## Results for crystals of three elements: density and volume per atom

Below are density and volume per atom for 8 crystals of three elements, as obtained from calculations with PBE+D3(BJ) in VASP. Unlike the other columns, the mean atomic mass does not come from the calculations but from the formula.

```
crystal         density (g/cm³)  volume per atom (Å³)  mean atomic mass (u)
InSbTe3 (Cm)               6.67                 30.85                 123.9
Zn2BiBr (P3m1)             5.71                 30.52                 104.9
GeSnAs2 (R3m)              4.85                 29.18                  85.3
Nb3WS8 (P-6m2)             5.42                 18.37                  59.9
AlB7As8 (Pmm2)             3.97                 18.33                  43.9
WPCl (P-6m2)               8.19                 16.92                  83.4
ZrSnO4 (P-3m1)             5.46                 13.90                  45.7
Li3AgO8 (Amm2)             3.16                 11.25                  21.4
```

- The data show a tendency for density to increase with mean atomic mass: entries with a higher mean atomic mass mostly have a higher density.
- Zn2BiBr and WPCl do not follow this tendency. Zn2BiBr has the higher mean atomic mass (104.9 u against 83.4 u), but its density is lower (5.71 g/cm³ against 8.19 g/cm³).
- The lower density of Zn2BiBr compared with WPCl comes from the volume per atom alone. It is 30.52 Å³ in Zn2BiBr and 16.92 Å³ in WPCl, which more than compensates for the heavier atoms of Zn2BiBr.
- A second exception is GeSnAs2 against ZrSnO4: the mean atomic mass of GeSnAs2 is higher (85.3 u against 45.7 u), yet its density is lower (4.85 g/cm³ against 5.46 g/cm³).
- Comparing GeSnAs2 and ZrSnO4: GeSnAs2 has the heavier atoms but also the larger volume per atom (29.18 Å³ against 13.90 Å³). Since density is mean atomic mass divided by volume per atom, the volume difference decides, and GeSnAs2 is less dense.
- Of all entries, WPCl shows the highest density (8.19 g/cm³) and Li3AgO8 the lowest (3.16 g/cm³).